Quantum ESPRESSO 7.5 calculations with PBEsol supplied the formation energy and lattice parameter a of the 7 crystals with the Heusler structure tabulated below. Mean atomic masses in the table come directly from the formulas, not from the calculations.

```
crystal,mean atomic mass (u),formation energy (eV/atom),a (Å)
FeNi2Si,50.3,-0.3199,5.576
TaGaPt2,160.2,-0.4524,6.316
ZnNi2Cu,61.6,-0.1227,5.618
Ga2IrRu,108.2,-0.4247,5.995
TiInAg2,94.6,-0.0574,6.541
Al2NiW,74.1,-0.0037,6.004
TiV2W,83.4,-0.0067,6.118
```

Between FeNi2Si, at 5.576 Å, and TiInAg2, at 6.541 Å, lie all other lattice parameters a of the table. Crystals with a larger lattice parameter a tend to have a higher mean atomic mass as well. TiV2W runs against this tendency: its lattice parameter a of 6.118 Å is larger than that of Ga2IrRu (5.995 Å), yet its mean atomic mass, 83.4 u, is lower than the 108.2 u of Ga2IrRu. A mean lattice parameter a of 5.733 Å holds for the 3 crystals that contain nickel. For the remaining crystals it is 6.242 Å.